Computed effective hole mass, effective electron mass, minimum direct gap and volume per atom for a set of crystals that contain nitrogen

The table lists the effective hole mass, effective electron mass, minimum direct gap and volume per atom of 8 crystals that contain nitrogen. All values were calculated with r2SCAN+rVV10 in VASP.

```
crystal,hole mass (mₑ),electron mass (mₑ),minimum direct gap (eV),volume per atom (Å³)
ScGa2BN4 (P3m1),0.7,0.571,2.6,9.9
B3AsN2 (R32),1.0,0.865,1.9,13.2
NaCNO (R3m),2.2,0.619,5.1,13.4
YSc4InN6 (Cm),0.4,0.325,0.9,12.2
Al6AsN5 (R32),0.4,0.181,1.0,14.2
Sc2AlN3 (Immm),0.4,0.337,2.0,10.4
ScBN2 (Pmma),0.6,0.332,1.7,10.0
Sc3Al2InN6 (C2),0.5,0.487,2.2,10.6
```

Knowing the minimum direct gap of a crystal in this table says little about its volume per atom. A mean volume per atom of 10.6 Å³ is found for the 5 crystals that contain scandium. The other crystals give a mean of 13.6 Å³.